The table gives density and formation energy for 17 crystals that contain silver, calculated with PBEsol in VASP 6.6.1. The column of mean atomic mass needs no calculation, only the formula. Whether every one of these crystals can actually be made is not something these calculations reveal. Some are known only on paper.

```
crystal         structure  density (g/cm³)  formation energy (eV/atom)  mean atomic mass (u)
LiAg2H6              P321             4.76                        0.22                  25.4
CoCuAgSn            F-43m             9.87                        0.17                  87.3
CuAg                 R-3m            10.03                        0.12                  85.7
CuAg                 Pmmn            10.03                        0.12                  85.7
CoAg2Sn            P4/nmm            10.22                        0.06                  98.3
AgAuPt3               P-1            18.88                        0.04                 178.0
Ag12SnSb3            Fmm2             9.98                        0.00                 111.2
NaAg4P2              R-3m             6.62                       -0.01                  73.8
Ag3PbP7            P2_1/m             5.62                       -0.03                  68.0
Ag5Au4             I4/mmm            14.61                       -0.05                 147.5
LiAg2              P6/mmm             7.28                       -0.06                  74.2
In5Ag4Au3              Cm            11.24                       -0.09                 133.0
Li4InAgSi2           R-3m             4.27                       -0.16                  38.3
Al4CoNiAg2           I4mm             6.72                       -0.27                  55.2
Na4Ag3AuTe2Se2       Fmm2             6.19                       -0.52                  85.5
CsAg2I3              Cmcm             5.23                       -0.83                 121.6
AgAuF4             I4/mcm             7.29                       -1.07                  63.5
```

The tendency is for the density to be higher in crystals whose mean atomic mass is higher. CsAg2I3 goes against this. Its mean atomic mass is higher than that of AgAuF4 (121.6 u against 63.5 u), yet its density is lower (5.23 g/cm³ against 7.29 g/cm³). Why is CsAg2I3 less dense than AgAuF4 when its atoms are heavier? They take up more room, at 38.59 Å³ per atom against 14.46 Å³. Density is mean atomic mass over volume per atom, and here the volume wins. Taking the 5 crystals that contain gold, the density averages 11.64 g/cm³, against 7.55 g/cm³ for the remainder. At the top of the range in density stands AgAuPt3, with 18.88 g/cm³. At the bottom stands Li4InAgSi2, with 4.27 g/cm³.